Calculated minimum direct gaps of crystals that contain titanium

The table below lists the minimum direct gaps of 16 crystals that contain titanium, as calculated with MS2 in GPAW 26.7.0. The calculations were performed on structures that had been relaxed beforehand with PBEsol. Unlike the other columns, the mean atomic mass derives from the chemical formula alone.

```
crystal                    mean atomic mass (u)  minimum direct gap (eV)
TiGe (zinc blende)                           60                     0.20
TiPbTeO2 (P4mm)                              83                     0.78
TiNiSn (half-Heusler)                        75                     1.29
TiNiSi (half-Heusler)                        45                     1.41
Ba2TiPbO6 (Fm-3m)                            63                     2.03
TiGeO3 (cubic perovskite)                    34                     2.18
TiO2 (P4_2/mnm)                              27                     2.28
TiO2 (fluorite)                              27                     2.29
PbTiO3 (P4mm)                                61                     2.52
K2TiCl6 (Fm-3m)                              38                     2.54
TiSiSn2O8 (P-1)                              37                     2.57
TiGeSn2O8 (P-1)                              40                     2.58
Ba2HfTiO6 (Fm-3m)                            60                     2.81
TiO2 (P4_2/nmc)                              27                     2.96
TiSiO4 (F-43m)                               23                     4.78
TiSiO4 (I-4)                                 23                     4.78
```

TiGe and PbTiO3 have almost equal mean atomic masses, 60 u and 61 u. Their minimum direct gaps, however, are clearly different: 0.20 eV and 2.52 eV. A tendency is apparent: where the mean atomic mass is higher, the minimum direct gap is usually smaller. This does not hold for Ba2HfTiO6 and TiO2 (P4_2/mnm). The mean atomic mass is 60 u for Ba2HfTiO6 and 27 u for TiO2 (P4_2/mnm), whereas the minimum direct gap is 2.81 eV for Ba2HfTiO6 and 2.28 eV for TiO2 (P4_2/mnm), so that the minimum direct gap of Ba2HfTiO6 is larger. The results for TiGeSn2O8 and TiO2 (fluorite) do not follow the tendency either. TiGeSn2O8 shows the higher mean atomic mass of the two (40 u compared with 27 u), whereas its minimum direct gap, at 2.58 eV, is larger than the value of 2.29 eV obtained for TiO2 (fluorite). The 12 crystals that contain oxygen have a mean minimum direct gap of 2.71 eV, compared with 1.36 eV for the remaining crystals.